# On the defect formation energy, maximum shift of a host atom and outward shift of the neighbours of point defects in crystals that contain palladium

Calculations with VASP 6.6.1 at the PBEsol level furnish the defect formation energy, maximum shift of a host atom and outward shift of the neighbours of the 8 point defects in crystals that contain palladium collected in the following table.

| crystal | crystal structure | defect | defect formation energy (eV) | max. shift of a host atom (Å) | mean outward shift of neighbours (Å) |
|---|---|---|---|---|---|
| CaPd2As2 | I4/mmm | As-on-Pd antisite, cell of 25 atoms | 2.05 | 0.254 | 0.251 |
| PdS2 | – | S-on-Pd antisite, sheet, cell of 24 atoms | 0.83 | 0.194 | 0.108 |
| PdSe2 | Pa-3 | Se vacancy, cell of 23 atoms | 0.73 | 0.209 | -0.003 |
| NiPdGe | P4/nmm | Pd vacancy, cell of 23 atoms | 1.56 | 0.099 | -0.016 |
| ZnPd6Pb | P4/mmm | Zn-on-Pd antisite (site 2 of 2), cell of 32 atoms | -0.80 | 0.082 | -0.018 |
| AuPd | R-3m | Pd vacancy, −0.5% biaxial strain in the (0001) plane, cell of 31 atoms | 1.40 | 0.047 | -0.028 |
| FePd | R-3m | Fe-on-Pd antisite, cell of 32 atoms | 0.33 | 0.044 | -0.032 |
| Pd3Pb2S2 | R-3m | Pd-on-Pb antisite (6-fold site), cell of 28 atoms | 1.72 | 0.103 | -0.050 |

- There is a general tendency for the outward shift of the neighbours to be larger in those crystals whose maximum shift of a host atom is larger.
- The tendency does not hold for the Pd-on-Pb antisite in Pd3Pb2S2 and the Zn-on-Pd antisite in ZnPd6Pb. Although the maximum shift of a host atom of the Pd-on-Pb antisite in Pd3Pb2S2 is larger (0.103 Å as against 0.082 Å), its outward shift of the neighbours of -0.050 Å is smaller than the -0.018 Å of the Zn-on-Pd antisite in ZnPd6Pb.
- The outward shift of the neighbours ranges from -0.050 Å for the Pd-on-Pb antisite in Pd3Pb2S2 to 0.251 Å for the As-on-Pd antisite in CaPd2As2.

In what follows the defects carry no charge, and the pure elements serve as the reference for atoms added or removed.